### Crystals that contain antimony: band gaps

In the table, 15 crystals that contain antimony are given with their band gaps, which were obtained from GLLB-SC calculations in GPAW 26.7.0. Prior to these calculations, the structures were relaxed with PBE. The mean atomic mass column is obtained from the formula alone, not from the calculations.

```
crystal             mean atomic mass (u)  band gap (eV)
B3SbAs2 (Imm2)                        51          1.254
Al2SbAs (R3m)                         63          1.159
B2SbAs (P-4m2)                        55          1.213
Al6Sb2AsP3 (C2)                       48          1.608
Ba2ZnBiSb (Ima2)                     134          0.723
TaSbO5 (Pm)                           55          2.974
GaAlSb2 (P-4m2)                       85          0.727
GaSbTe3 (Cc)                         115          1.268
ZnSb (Pbca)                           94          0.160
B4Sb3P (P-43m)                        55          1.232
MgSiSb2 (Pna2_1)                      74          1.419
B4SbAs3 (P-43m)                       49          1.491
MgSb2O6 (P4_2/mnm)                    40          3.067
AlGa2SbAs2 (Imm2)                     73          0.612
Al3Ga2Sb5 (Cm)                        83          1.238
```

Of all crystals in the table, ZnSb has the smallest band gap (0.160 eV) and MgSb2O6 the largest (3.067 eV). A tendency can be seen for the band gap to be smaller in crystals whose mean atomic mass is higher. An exception is found for GaSbTe3 and Al2SbAs: the mean atomic mass of GaSbTe3 is higher (115 u against 63 u), yet its band gap is larger (1.268 eV against 1.159 eV).